For 6 crystals that contain iron I ran LDA+U calculations in VASP. The table gives the resulting maximum atomic spin moments. Structural relaxation was done separately, with r2SCAN. The mean atomic mass follows from the formula alone.

```
crystal     structure  max. spin moment of an atom (μB)  mean atomic mass (u)
CsFeBr4        P4/mmm                               3.8                    85
RbFeBr4        P4/mmm                               3.8                    77
Sr2FeWO6        Fm-3m                               4.0                    51
Fe2Se3O9       P6_3/m                               4.2                    35
Li3Fe3PdO8       R-3m                               4.2                    28
Na4FeO3            Cc                               3.7                    24
```

The mean atomic mass and the maximum atomic spin moment show no clear connection here.